Computed data for crystals of space group P4/mmm: Poisson's ratio and elastic constant C33

The table lists the calculated Poisson's ratio and elastic constant C33 of 16 crystals of space group P4/mmm, obtained with MACE-MPA-0 in MACE 0.3.16.

| crystal | Poisson's ratio | C33 (GPa) |
|---|---|---|
| NiMoSi2 | 0.3863 | 341 |
| Zn2GaNi3 | 0.3651 | 151 |
| CaIrSO2 | 0.3315 | 130 |
| Fe9CoPd2 | 0.3292 | 217 |
| Mg2Co2N | 0.3182 | 280 |
| Mg2AgPt | 0.3148 | 101 |
| TaAlIr2 | 0.3015 | 389 |
| HfAlCo2 | 0.3012 | 276 |
| Sr2RuSnO6 | 0.2939 | 260 |
| TaAl5Rh4 | 0.2934 | 264 |
| NaPb | 0.2904 | 28 |
| Ba2ZrGeO6 | 0.2391 | 283 |
| Sc2PN | 0.2311 | 319 |
| Lu2PN | 0.2284 | 279 |
| NbWGe4 | 0.2210 | 342 |
| Li6BiAs | 0.1717 | 43 |

Across the table, the elastic constant C33 gives no clear indication of the Poisson's ratio. For Mg2Co2N and Lu2PN, the elastic constant C33 is almost the same (280 GPa, 279 GPa), while the Poisson's ratio differs clearly (0.3182, 0.2284).